Minimum direct gap and surface energy: results for films that contain titanium

Here are the calculated minimum direct gap and surface energy of 8 films that contain titanium. Method: PBE, run in GPAW 26.7.0.

| crystal | crystal structure | film | minimum direct gap (eV) | surface energy (J/m²) |
|---|---|---|---|---|
| HfTiS4(010) | Pc | 11.9 Å | 0.5 | 0.3 |
| TiSiO4(010) | Cmmm | 15.9 Å | 0.8 | 1.0 |
| TiSiC2(11-20) | P6_3mc | 6.5 Å | 0.8 | 1.9 |
| TiS2(001) | Fd-3m | 4.9 Å | 0.9 | 0.3 |
| TiO2(100) | Pbcn | 6.9 Å | 2.5 | 1.1 |
| ZrTiPb2O6(010) | Amm2 | 8.0 Å | 2.7 | 0.6 |
| ZrTiO4(100) | I-4m2 | 5.9 Å | 2.8 | 0.7 |
| HfTiO4(110) | I4_1/amd | 4.8 Å | 3.1 | 0.9 |

There is no clear trend between minimum direct gap and surface energy among these crystals.